# Calculated minimum direct gap, surface energy and ionisation energy of films with (100) faces

The table below lists the minimum direct gap, surface energy and ionisation energy of 10 films with (100) faces, calculated with PBEsol in the unnamed plane-wave code.

```
crystal         crystal structure    film  minimum direct gap (eV)  surface energy (J/m²)  ionisation energy (eV)
SrCl2(100)                   Pnnm   6.6 Å                    5.194                    0.3                     7.5
BiVO4(100)               I4_1/amd  11.0 Å                    2.505                    0.3                     7.4
ZrGeO4(100)                  C2/m  11.2 Å                    3.704                    0.6                     6.8
TeO2(100)                P4_12_12  12.1 Å                    2.882                    0.5                     5.7
Cd2SeS(100)                P4/nmm   8.0 Å                    0.697                    0.4                     5.3
MgGeN2(100)                Pna2_1   5.5 Å                    1.629                    1.6                     5.0
Mg2SbN3(100)               Cmc2_1  10.3 Å                    1.509                    1.3                     5.0
In3SbAsP(100)                Imm2   4.4 Å                    0.978                    0.4                     4.8
Mg2SiSnN4(100)                I-4   4.7 Å                    1.037                    1.6                     4.4
SrCaSb(100)                I4/mmm   4.8 Å                    0.360                    0.6                     2.6
```

The ionisation energy ranges from 2.6 eV for SrCaSb(100) to 7.5 eV for SrCl2(100). In general, the minimum direct gap tends to be larger where the ionisation energy is higher, though not in every case. For Cd2SeS(100) (ionisation energy 5.3 eV, minimum direct gap 0.697 eV) and Mg2SiSnN4(100) (ionisation energy 4.4 eV, minimum direct gap 1.037 eV), the tendency fails: the higher ionisation energy belongs to Cd2SeS(100), yet its minimum direct gap is smaller.